This section treats 10 point defects in crystals that contain cadmium. The table gives their change in volume per atom and distance to the site's neighbours, each computed with r2SCAN in VASP 6.6.1.

\begin{tabular}{lrrrr}
\hline
crystal & crystal structure & defect & change in volume (\%) & mean distance to neighbours (Å) \\
\hline
CdSnAs2 & I-42d & 25\% Al & -1.134 & 2.48 \\
Cd4SeS3 & P3m1 & 25\% Au & -3.525 & 2.48 \\
Cd4TeS3 & P-43m & As-doped, cell of 32 atoms & 0.541 & 2.61 \\
CdCu2SnTe4 & I-42m & 6.25\% S & -2.048 & 2.44 \\
Cd4TeSe3 & P3m1 & 8.33\% Sb & 1.127 & 2.77 \\
CdSnB4 & Pmmm & 25\% As & 0.508 & 2.75 \\
Cd3TeSe2 & P6\_3mc & Sb-doped, cell of 36 atoms & 1.717 & 2.86 \\
Mg4CdS5 & R3m & 6.67\% I & 4.405 & 2.98 \\
Li2CdPb & Heusler & Al-doped, cell of 32 atoms & -0.790 & 2.93 \\
CdSiP2 & I-42d & Te-doped, cell of 32 atoms & 2.160 & 2.73 \\
\hline
\end{tabular}

On the whole, the distance to the site's neighbours grows with the change in volume per atom, although the trend admits exceptions. One exception concerns Te-doped CdSiP2 and Al-doped Li2CdPb: Te-doped CdSiP2 has the larger change in volume per atom, 2.160 % compared with -0.790 %, but its distance to the site's neighbours, 2.73 Å, is smaller than the 2.93 Å of Al-doped Li2CdPb. For the change in volume per atom, Mg4CdS5 with 6.67% I marks the upper end of the table at 4.405 %, and Cd4SeS3 with 25% Au marks the lower end at -3.525 %.